### Substitution energy and distance to the site's neighbours of point defects in crystals that contain oxygen

The substitution energy and distance to the site's neighbours of 13 point defects in crystals that contain oxygen were calculated with r2SCAN+SOC in the unnamed code, and the results are collected in the following table.

| crystal | crystal structure | defect | substitution energy (eV) | mean distance to neighbours (Å) |
|---|---|---|---|---|
| CaCuO2 | P4/mmm | Ga-doped, cell of 32 atoms | -1.658 | 1.89 |
| CoPtO2 | R-3m | Al-doped, cell of 28 atoms | -2.826 | 1.92 |
| Ga2O3 | C2/m | Rh-doped, cell of 30 atoms | 3.045 | 2.04 |
| PbTiO3 | P4mm | Li-doped, cell of 30 atoms | 8.297 | 2.17 |
| SnO2 | Pa-3 | Te-doped, cell of 24 atoms | 3.400 | 2.17 |
| Cu4SeO | P-43m | Br-doped, cell of 24 atoms | 2.204 | 2.30 |
| BaY2O4 | spinel | Ca-doped, cell of 56 atoms | -0.451 | 2.32 |
| ZnO | wurtzite | Te-doped, cell of 36 atoms | 4.734 | 2.34 |
| Ti2O3 | R-3c | Pb-doped, cell of 40 atoms | 6.137 | 2.40 |
| BiVO4 | I4_1/a | P-doped, cell of 24 atoms | 0.126 | 2.54 |
| PaSO | half-Heusler | P-doped, cell of 24 atoms | 1.428 | 2.64 |
| KNbO3 | Amm2 | Sr-doped, cell of 30 atoms | -2.328 | 2.78 |
| Sc2SeO2 | I4/mmm | I-doped, cell of 25 atoms | 1.358 | 3.40 |

A comparison of the distance to the site's neighbours and substitution energy columns reveals no consistent trend. Ca-doped BaY2O4 and Te-doped ZnO have nearly the same distance to the site's neighbours (2.32 Å and 2.34 Å) but clearly different substitution energies (-0.451 eV and 4.734 eV).

The pure elements serve as the reference for the exchanged atoms, and all defects are neutral.